The mean nearest-neighbour distance, density and formation energy reported here for 10 crystals of space group R3m are calculated values. They were obtained with SIESTA, using LDA. The mean atomic mass is given for reference and is derived from the chemical formula alone.

| crystal | mean nearest-neighbour distance (Å) | density (g/cm³) | formation energy (eV/atom) | mean atomic mass (u) |
|---|---|---|---|---|
| AlGa4Sb3N2 | 2.257 | 5.6 | -0.02 | 70 |
| CuPbTeS | 2.403 | 7.6 | -0.08 | 108 |
| Ga2Ge2Te5 | 2.785 | 6.6 | -0.18 | 103 |
| LiAu2Sn2Pb | 2.744 | 10.1 | -0.19 | 141 |
| InBi2SbTe6 | 3.037 | 7.4 | -0.21 | 142 |
| In4As3P | 2.591 | 5.5 | -0.22 | 89 |
| InBi2SbSe6 | 2.836 | 7.0 | -0.41 | 113 |
| SnPb4Te4S | 3.112 | 8.0 | -0.42 | 149 |
| InBi2SbS6 | 2.708 | 6.0 | -0.51 | 85 |
| TiMoN | 2.059 | 7.4 | -1.22 | 53 |

With 3.112 Å, SnPb4Te4S has the largest mean nearest-neighbour distance of all crystals in the table, whereas the mean nearest-neighbour distance of TiMoN is smallest, at 2.059 Å. The mean nearest-neighbour distances and mean atomic masses in the table are broadly correlated: crystals with a larger mean nearest-neighbour distance mostly show a higher mean atomic mass.

An exception to this trend is InBi2SbS6: its mean nearest-neighbour distance is larger than that of CuPbTeS (2.708 Å vs 2.403 Å), yet its mean atomic mass is lower (85 u vs 108 u). A monotonic increase of the mean nearest-neighbour distance is found down the group in the series InBi2SbS6 2.708 Å, InBi2SbSe6 2.836 Å, InBi2SbTe6 3.037 Å.